Below are calculated mean nearest-neighbour distance, band gap and density of states near the Fermi level for 8 crystals that contain tellurium. Method: SCAN, program: VASP 6.6.1.

| crystal | structure | mean nearest-neighbour distance (Å) | band gap (eV) | DOS within 0.2 eV of the Fermi level (states/eV per atom) |
|---|---|---|---|---|
| Zr6NiTe2 | P-62m | 2.808 | 0.00 | 0.525 |
| HgSnTeSe | Pmm2 | 2.832 | 0.00 | 0.208 |
| BiTe | rock salt | 3.213 | 0.00 | 0.701 |
| Cd3Te2Se | P-3m1 | 2.943 | 0.00 | 0.313 |
| YTe | WC type | 3.114 | 0.00 | 1.291 |
| Sc2GeTe | R-3m | 2.794 | 0.00 | 0.146 |
| PtTe | P4_2/mmc | 2.575 | 0.00 | 0.087 |
| ScInTe2 | R-3m | 3.060 | 0.00 | 0.209 |

On the whole, density of states near the Fermi level goes up with mean nearest-neighbour distance: where the mean nearest-neighbour distance is larger, the density of states near the Fermi level tends to be higher too. Compare ScInTe2 and Zr6NiTe2: ScInTe2 has a mean nearest-neighbour distance of 3.060 Å and Zr6NiTe2 one of 2.808 Å, so ScInTe2 has the larger mean nearest-neighbour distance. Its density of states near the Fermi level is lower, though: 0.209 states/eV per atom for ScInTe2, 0.525 states/eV per atom for Zr6NiTe2. The mean nearest-neighbour distance runs from 2.575 Å for PtTe up to 3.213 Å for BiTe.